**Maximum shift of a host atom, defect formation energy and outward shift of the neighbours across point defects in crystals that contain tantalum**

The table below collects the maximum shift of a host atom, defect formation energy and outward shift of the neighbours for 10 point defects in crystals that contain tantalum, computed with PBE+D3(BJ) in VASP.

| crystal | crystal structure | defect | max. shift of a host atom (Å) | defect formation energy (eV) | mean outward shift of neighbours (Å) |
|---|---|---|---|---|---|
| TaWMo2Se8 | Pmm2 | Se vacancy (next to 2 Mo and 1 Ta), cell of 23 atoms | 0.150 | 2.9 | -0.103 |
| TaMoSe2S2 | P-6m2 | S-on-Se antisite, cell of 24 atoms | 0.024 | -0.5 | -0.024 |
| Ta2WMoS8 | Pmm2 | S vacancy (next to 2 Mo and 1 Ta), cell of 23 atoms | 0.048 | 3.3 | -0.013 |
| TaMoS4 | P-6m2 | Ta-on-Mo antisite, cell of 24 atoms | 0.029 | -0.5 | 0.027 |
| ZrHfTa2S8 | P2/m | Zr-on-Ta antisite (site 2 of 2), cell of 24 atoms | 0.069 | -1.4 | 0.061 |
| TaNbSe2S2 | P-6m2 | Se vacancy, cell of 23 atoms | 0.385 | 2.5 | 0.201 |
| Ta3MoSe8 | Cm | Se vacancy (site 4 of 8), cell of 23 atoms | 0.419 | 2.7 | 0.203 |
| TaNbS4 | P6_3/mmc | S vacancy (next to 3 Ta), cell of 35 atoms | 0.510 | 3.2 | 0.215 |
| Ta2W2Te3Se5 | P3m1 | Te-on-W antisite (next to 6 Se), cell of 36 atoms | 0.290 | 3.4 | 0.216 |
| HfTaSe2S2 | Pm | S vacancy (next to 2 Hf and 1 Ta), cell of 23 atoms | 0.423 | 3.9 | 0.306 |

If we look down the outward shift of the neighbours column, the S vacancy in HfTaSe2S2 has the largest outward shift of the neighbours, 0.306 Å, while the Se vacancy in TaWMo2Se8 has the smallest outward shift of the neighbours, -0.103 Å. As a rough rule in this table, a larger outward shift of the neighbours goes along with a larger maximum shift of a host atom, with some exceptions. One exception is the Ta-on-Mo antisite in TaMoS4 against the Se vacancy in TaWMo2Se8: the Ta-on-Mo antisite in TaMoS4 has the larger outward shift of the neighbours (0.027 Å against -0.103 Å), yet its maximum shift of a host atom is smaller, 0.029 Å against 0.150 Å. Look at the S vacancy in TaNbS4 and the Te-on-W antisite in Ta2W2Te3Se5. Their outward shift of the neighbours is nearly the same (0.215 Å, 0.216 Å), but the maximum shift of a host atom is not: 0.510 Å for the S vacancy in TaNbS4, 0.290 Å for the Te-on-W antisite in Ta2W2Te3Se5.

Every defect is neutral. Its energy is for atoms exchanged with the pure elements.